I run HSE06@PBE calculations in GPAW for 7 crystals of space group P3m1 that contain hydrogen, and the table shows the resulting minimum direct gaps. Before these calculations, PBEsol serves to relax the crystal structures. The mean atomic mass is not a calculated result. It follows from the formula alone.

```
crystal  minimum direct gap (eV)  mean atomic mass (u)
KLaZnH6                      3.1                 27.72
BaGaGeH                      0.6                 70.17
BaGaSnH                      0.9                 81.69
SrAlSiH                      1.8                 35.92
BaGaSiH                      1.5                 59.04
CaGaSiH                      1.8                 34.72
CaGaSnH                      1.6                 57.38
```

BaGaGeH has the smallest minimum direct gap, 0.6 eV, and KLaZnH6 the largest, 3.1 eV. On the whole, the minimum direct gap falls as the mean atomic mass rises: where the mean atomic mass is higher, the minimum direct gap tends to be smaller. Compare BaGaSnH with BaGaGeH. The mean atomic mass is 81.69 u for BaGaSnH and 70.17 u for BaGaGeH. The minimum direct gap is 0.9 eV and 0.6 eV. So BaGaSnH has the higher mean atomic mass and yet the larger minimum direct gap. With one element going down a group (BaGaSiH 1.5 eV, BaGaGeH 0.6 eV, BaGaSnH 0.9 eV), the minimum direct gap changes direction along the way.